Calculated formation energy and Fermi velocity of crystals of space group P3m1

The following table gives calculated values of the formation energy and Fermi velocity for 7 crystals of space group P3m1. All calculations were carried out with PBE+D3(BJ) in VASP.

```
crystal  formation energy (eV/atom)  mean Fermi velocity (×10⁵ m/s)
Cu2PI                        0.1183                             4.5
GaSbAs2                      0.0641                             5.6
TaSbI                       −0.0187                             4.1
InAuAsI                     −0.0358                             4.7
BaGeAs2                     −0.0684                             2.3
GaAuO2                      −0.6942                             1.3
VSeS                        −0.8325                             3.0
```

In most cases, a crystal with a higher Fermi velocity than another also had a higher formation energy. One exception was GaSbAs2: its Fermi velocity was higher than that of Cu2PI (5.6 ×10⁵ m/s against 4.5 ×10⁵ m/s), yet its formation energy, 0.0641 eV/atom, was lower than the 0.1183 eV/atom of Cu2PI.

The mean formation energy was 0.0213 eV/atom for the 3 crystals that contain iodine and −0.3828 eV/atom for the others. Among the crystals of the table, Cu2PI had the highest formation energy, at 0.1183 eV/atom, and VSeS the lowest, at −0.8325 eV/atom.